## Band gap, mean nearest-neighbour distance, formation energy and density of crystals of three elements

We list below the band gap, mean nearest-neighbour distance, formation energy and density of 12 crystals of three elements. None of these numbers is measured: all come from PBE+D3 calculations run in SIESTA.

| crystal | band gap (eV) | mean nearest-neighbour distance (Å) | formation energy (eV/atom) | density (g/cm³) |
|---|---|---|---|---|
| Hg6PbSe7 (R3m) | 0.000 | 2.716 | −0.29 | 7.383 |
| Cd2TeSe (C222) | 0.659 | 2.700 | −0.47 | 5.646 |
| In5SbAs4 (Cm) | 0.000 | 2.688 | −0.22 | 5.401 |
| Na3AsS4 (P-42_1c) | 1.222 | 2.479 | −0.93 | 2.574 |
| Ga5AsP4 (I-4) | 1.433 | 2.395 | −0.42 | 4.239 |
| MgSiP2 (I-42d) | 1.314 | 2.335 | −0.48 | 2.258 |
| GaBiO3 (R-3c) | 2.364 | 2.082 | −1.51 | 8.983 |
| Ag3AsO3 (R3c) | 1.887 | 2.011 | −0.51 | 7.307 |
| Ga3InN4 (P-43m) | 0.964 | 2.006 | −0.50 | 6.190 |
| BiAsF10 (P4/m) | 1.573 | 1.930 | −1.72 | 4.314 |
| Mg2SiO4 (Pnma) | 4.638 | 1.777 | −2.97 | 3.141 |
| ZnPO3 (R3) | 1.764 | 1.675 | −1.58 | 3.488 |

The 4 crystals that contain oxygen have a mean band gap of 2.663 eV, the others one of 0.896 eV. If we compare two crystals, the one with the larger band gap will in most cases have the lower formation energy. Ga5AsP4 and Ga3InN4 go against the tendency. Although the band gap of Ga5AsP4 is larger (1.433 eV versus 0.964 eV), its formation energy is higher than that of Ga3InN4 (−0.42 eV/atom versus −0.50 eV/atom).